### Shear modulus, bulk modulus and transverse speed of sound of crystals that contain lithium

The table holds 9 crystals that contain lithium. It lists their shear modulus, bulk modulus and transverse speed of sound. ABINIT was used to compute these with LDA.

| crystal | structure | shear modulus (GPa) | bulk modulus (GPa) | transverse speed of sound (km/s) |
|---|---|---|---|---|
| LiH | rock salt | 49.11 | 40.6 | 7.455 |
| LiF | rock salt | 62.79 | 87.2 | 4.659 |
| LiZnN | half-Heusler | 101.95 | 140.9 | 4.412 |
| LiZnP | half-Heusler | 59.44 | 76.5 | 3.897 |
| NaLi2As | Heusler | 30.51 | 39.7 | 3.179 |
| LiZnAs | half-Heusler | 48.00 | 66.4 | 3.090 |
| LiBeSb | P4/nmm | 24.53 | 45.3 | 2.331 |
| LiAgS | half-Heusler | 23.98 | 69.3 | 2.202 |
| LiCdBi | half-Heusler | 18.61 | 41.4 | 1.605 |

The highest transverse speed of sound belongs to LiH, with 7.455 km/s. The lowest belongs to LiCdBi, with 1.605 km/s. Crystals with a higher shear modulus mostly have a higher transverse speed of sound as well. This is a tendency, not a strict rule. LiZnN and LiH go against this tendency. LiZnN has the higher shear modulus, 101.95 GPa against 49.11 GPa. Yet its transverse speed of sound is lower, 4.412 km/s against 7.455 km/s. In the series LiZnN 4.412 km/s, LiZnP 3.897 km/s, LiZnAs 3.090 km/s, one element moves down its group. The transverse speed of sound decreases every time.